The table lists the formation energy, density and mean nearest-neighbour distance of 16 crystals that contain antimony, calculated with PBE in VASP 6.6.1. The mean atomic mass given in the table is obtained from the formula, not from the calculations.

| crystal | structure | mean atomic mass (u) | formation energy (eV/atom) | density (g/cm³) | mean nearest-neighbour distance (Å) |
|---|---|---|---|---|---|
| BiSbTe2Se | Pm | 132.98 | -0.23 | 6.526 | 2.954 |
| GeBiSbSe4 | I-4m2 | 102.75 | -0.19 | 6.227 | 2.864 |
| SrHfAu8Sb4 | C2/m | 166.35 | -0.18 | 12.269 | 2.822 |
| In5Sb4As | R3m | 113.61 | -0.13 | 5.374 | 2.811 |
| GaIn3Sb4 | Pm | 112.65 | -0.11 | 5.371 | 2.786 |
| LuY2Ni3Sb3 | P3m1 | 99.35 | -0.90 | 7.802 | 2.720 |
| In4SbAs2P | Pm | 95.23 | -0.19 | 5.200 | 2.662 |
| Ga4In4Sb3As5 | P3m1 | 92.38 | -0.19 | 5.273 | 2.620 |
| SbAs3 | R-3m | 86.63 | 0.01 | 5.667 | 2.599 |
| GaInSbP | I-4m2 | 84.32 | -0.15 | 4.973 | 2.566 |
| Ga8Sb3As5 | Cm | 81.10 | -0.25 | 5.168 | 2.524 |
| Al4SbAs3 | Pmm2 | 56.81 | -0.39 | 3.760 | 2.510 |
| AlGa3Sb2P6 | P1 | 55.46 | -0.16 | 4.142 | 2.429 |
| In2B3Sb4P | R3m | 78.01 | 0.25 | 5.808 | 2.342 |
| AlIn2SbN2 | I-4m2 | 67.73 | -0.21 | 5.960 | 2.232 |
| Nb2SbAsO10 | Pm | 38.75 | -1.82 | 4.765 | 1.888 |

No clear relation between the formation energy and the mean atomic mass can be seen in this table. The formation energy is highest for In2B3Sb4P (0.25 eV/atom) and lowest for Nb2SbAsO10 (-1.82 eV/atom).